Listed are 6 films that contain gallium together with their band gap, ionisation energy and electron affinity. The numbers come from calculations with RPBE+D3, run in GPAW 26.7.0. Be aware that the structures were not relaxed with the same method. The relaxation was done earlier with PBEsol.

```
crystal          crystal structure    film  band gap (eV)  ionisation energy (eV)  electron affinity (eV)
Ga2O3(0001)                   R-3c   9.0 Å            2.9                   6.905                    3.96
GaP(11-20)                wurtzite   5.7 Å            1.2                   5.527                    4.35
GaAlAs2(11-20)                 R3m  10.0 Å            0.8                   4.946                    4.12
GaIn2Sb3(11-20)               P3m1   9.0 Å            0.8                   4.324                    3.52
GaInAsN(11-20)                P3m1   7.5 Å            0.7                   4.973                    4.31
GaInSbN(11-20)                P3m1   7.7 Å            0.2                   4.292                    4.07
```

- Of all entries, Ga2O3(0001) has the largest band gap (2.9 eV) and GaInSbN(11-20) has the smallest band gap (0.2 eV).
- Looking down the table, you will see that a higher ionisation energy mostly comes with a larger band gap, although not in every case.
- Compare GaIn2Sb3(11-20) with GaInAsN(11-20). The band gap is 0.8 eV for GaIn2Sb3(11-20) and 0.7 eV for GaInAsN(11-20), so GaIn2Sb3(11-20) has the larger band gap. Even so, its ionisation energy is lower: 4.324 eV against 4.973 eV.